## Crystals that contain magnesium and their calculated minimum optical phonon frequency, density and maximum zone-centre phonon frequency without LO shift

The minimum optical phonon frequency, density and maximum zone-centre phonon frequency without LO shift of 10 crystals that contain magnesium, calculated at the SevenNet-l3i5+D3(BJ) level with SevenNet 0.13.0, are listed in the table.

```
crystal              min. optical phonon at Γ (cm⁻¹)  density (g/cm³)  max. phonon at Γ, no LO shift (cm⁻¹)
Li2MgTa2O7 (I4/mmm)                          −238.85             6.12                                   815
MgZnGe2O6 (Pmc2_1)                             51.86             5.82                                   720
Mg3HgF8 (Pmmm)                                −60.87             4.62                                   590
Mg3CdF8 (Pmmm)                                 17.01             3.78                                   557
Mg3ZnF8 (Pmmm)                                 70.56             3.56                                   512
Mg2Al2Se5 (P-3m1)                              37.64             4.00                                   481
Mg3Bi2S2Cl8 (C2/m)                            −64.93             3.78                                   463
Cs3MgCl5 (I4/mcm)                              28.12             3.19                                   371
MgCdCl4 (C2/m)                                 68.33             3.27                                   287
MgI2 (R-3m)                                    58.21             4.55                                   232
```

The highest density is found for Li2MgTa2O7 (6.12 g/cm³), the lowest for Cs3MgCl5 (3.19 g/cm³). A higher density is generally accompanied by a higher maximum zone-centre phonon frequency without LO shift, although the trend is not strict.

One counterexample is found in MgI2, whose density is higher than that of Mg3ZnF8 (4.55 g/cm³ against 3.56 g/cm³) while its maximum zone-centre phonon frequency without LO shift is lower (232 cm⁻¹ against 512 cm⁻¹). Similar densities are obtained for Mg3HgF8 and MgI2 (4.62 g/cm³ against 4.55 g/cm³), whereas their maximum zone-centre phonon frequencies without LO shift are clearly distinct (590 cm⁻¹ against 232 cm⁻¹). A negative frequency in the table is to be read as an imaginary one, and it signifies that the structure is unstable in this form.